### A comparison of change in volume per atom, substitution energy and distance to the site's neighbours among point defects in crystals that contain ruthenium

The following table summarises calculated change in volume per atom, substitution energy and distance to the site's neighbours for 7 point defects in crystals that contain ruthenium, obtained with PBEsol in the unnamed plane-wave code.

\begin{tabular}{lrrrrr}
\hline
crystal & crystal structure & defect & change in volume (\%) & substitution energy (eV) & mean distance to neighbours (Å) \\
\hline
AlRu & CsCl type & Co-doped, cell of 32 atoms & -0.756 & 0.09 & 2.5493 \\
Ru & hcp & Be-doped, cell of 36 atoms & -0.576 & 0.60 & 2.6568 \\
IrRu & Cm & Au-doped, cell of 30 atoms & 0.871 & 1.45 & 2.7423 \\
Al2Ru & I4/mmm & Cd-doped, cell of 48 atoms & 0.912 & 1.94 & 2.8383 \\
SrCaRu2O6 & Amm2 & Cl-doped, cell of 30 atoms & 4.328 & 2.72 & 2.2344 \\
RuB2 & Pmmn & Al-doped, cell of 24 atoms & 4.678 & 2.04 & 2.1169 \\
RuO2 & P4\_2/mnm & Se-doped, cell of 24 atoms & 5.260 & 3.81 & 2.2365 \\
\hline
\end{tabular}

On the whole, the substitution energy follows the change in volume per atom, with crystals of larger change in volume per atom mostly showing a higher substitution energy. Comparing Al-doped RuB2 with Cl-doped SrCaRu2O6 shows a departure from the tendency: Al-doped RuB2 has the larger change in volume per atom (4.678 % versus 4.328 %) but the lower substitution energy (2.04 eV versus 2.72 eV). At 5.260 %, the change in volume per atom of Se-doped RuO2 is largest among these crystals, and at -0.756 %, that of Co-doped AlRu is smallest.

Here the defects carry no charge, and each energy refers to exchange of atoms with the pure elements.